# Minimum direct gap, ionisation energy and electron affinity across films that contain oxygen

Below are calculated minimum direct gap, ionisation energy and electron affinity for 9 films that contain oxygen. Method: LDA, program: Quantum ESPRESSO. Structures: relaxed earlier with HSE06, then used as they were.

```
crystal,crystal structure,film,minimum direct gap (eV),ionisation energy (eV),electron affinity (eV)
YTaO4(110),C2/c,4.7 Å,4.40,6.67,2.273
HfO2(101),P4_2/nmc,14.6 Å,4.30,7.10,2.946
LaNbO4(110),C2/c,14.6 Å,4.08,5.60,1.600
ScZrTaO6(100),P4_2nm,9.6 Å,3.50,7.95,4.451
MgTiO3(11-20),R3c,7.6 Å,3.12,7.28,4.222
Sr2TiO4(100),I4/mmm,9.7 Å,2.15,4.30,2.512
Ca2SnO4(100),Pbam,14.3 Å,1.81,5.91,4.143
La2O3(10-11),P-3m1,11.8 Å,1.39,2.67,1.431
In2O3(11-20),R-3c,11.0 Å,0.64,6.92,6.284
```

The ionisation energy runs from 2.67 eV for La2O3(10-11) up to 7.95 eV for ScZrTaO6(100). There is a rough trend. A higher ionisation energy usually comes with a larger electron affinity. Compare MgTiO3(11-20) and In2O3(11-20): MgTiO3(11-20) has an ionisation energy of 7.28 eV and In2O3(11-20) one of 6.92 eV, so MgTiO3(11-20) has the higher ionisation energy. Its electron affinity is smaller, though: 4.222 eV for MgTiO3(11-20), 6.284 eV for In2O3(11-20).